**Table of surface energy and mean nearest-neighbour distance, films with (001) faces that contain antimony**

For 8 films with (001) faces that contain antimony, surface energy and mean nearest-neighbour distance were calculated with MACE-MPA-0, using MACE 0.3.16. The results are tabulated below.

```
crystal         crystal structure    film  surface energy (J/m²)  mean nearest-neighbour distance (Å)
PtSb2(001)                   Pa-3   6.5 Å                    0.6                               2.6690
PdSb2(001)                   C2/c  15.0 Å                    0.6                               2.6431
AuSb2(001)                   Pa-3   6.8 Å                    0.4                               2.7546
Cu2Sb(001)                 P4/nmm  18.4 Å                    0.4                               2.6235
Ga2Ni3Sb2(001)               C2/m   5.1 Å                    0.4                               2.4605
ZnSb(001)                    Pbca  12.3 Å                    0.3                               2.6464
CdSb(001)                    Pbca   8.7 Å                    0.3                               2.8478
KSbS2(001)                   C2/c   8.9 Å                    0.1                               2.6382
```

Mean nearest-neighbour distance is largest for CdSb(001), at 2.8478 Å, and smallest for Ga2Ni3Sb2(001), at 2.4605 Å. Within these crystals, surface energy says little about mean nearest-neighbour distance.